Here, 6 sheets that contain tellurium are listed with their energy above the bulk, mean nearest-neighbour distance and net spin moment per atom. Each value was computed with rev-vdW-DF2 in VASP.

| crystal | form | energy above the bulk (J/m²) | mean nearest-neighbour distance (Å) | net moment per atom (μB) |
|---|---|---|---|---|
| CrCuTe2 | single layer | 0.441 | 2.635 | 0.750 |
| HfVTe4 | single layer | 0.413 | 2.773 | 0.239 |
| HfCrTe2S2 | 2 layers | 0.416 | 2.534 | 0.413 |
| Mn2TeSe | 2 layers | 0.424 | 2.422 | 0.708 |
| VTeSe | single layer | 0.394 | 2.564 | 0.313 |
| MnGe2Te4 | single layer | 0.422 | 2.742 | 0.405 |

Crystals with a higher energy above the bulk tend to have a larger net spin moment per atom as well. This is a general trend and not a strict rule. One exception can be seen when HfVTe4 is compared with VTeSe. HfVTe4 has the higher energy above the bulk, 0.413 J/m² against 0.394 J/m². But its net spin moment per atom is smaller, 0.239 μB against 0.313 μB. CrCuTe2 has an energy above the bulk of 0.441 J/m². This is the highest energy above the bulk in the table. VTeSe has the lowest energy above the bulk, at 0.394 J/m².